Gap between filled and empty levels and maximum atomic spin moment of point defects in crystals that contain germanium

The gap between filled and empty levels and maximum atomic spin moment shown here for 6 point defects in crystals that contain germanium are calculated values. GPAW was used, with PW91 as the method. Prior to these calculations, the structures were relaxed with PBEsol.

| crystal | crystal structure | defect | gap between filled and empty levels (eV) | max. spin moment of an atom (μB) |
|---|---|---|---|---|
| Si3GeO8 | C2 | Si vacancy (site 1 of 2), cell of 23 atoms | 1.09 | 0.587 |
| GeSn3O8 | Pmmm | F interstitial, cell of 25 atoms | 1.02 | 0.422 |
| SiGeSn2O8 | Cmm2 | Sn vacancy (site 2 of 2), cell of 23 atoms | 0.00 | 0.380 |
| Si2GeN4 | Pm | 12.5% C | 0.15 | 0.229 |
| MgGeO3 | R-3 | Mg vacancy, cell of 39 atoms | 0.02 | 0.179 |
| ZnCu2GeS4 | I-42m | Ge vacancy, cell of 31 atoms | 0.00 | 0.000 |

A tendency can be seen for the gap between filled and empty levels to be larger in crystals whose maximum atomic spin moment is larger. This does not hold for every pair. The Sn vacancy in SiGeSn2O8 has a larger maximum atomic spin moment than the Mg vacancy in MgGeO3 (0.380 μB against 0.179 μB), but a smaller gap between filled and empty levels (0.00 eV against 0.02 eV).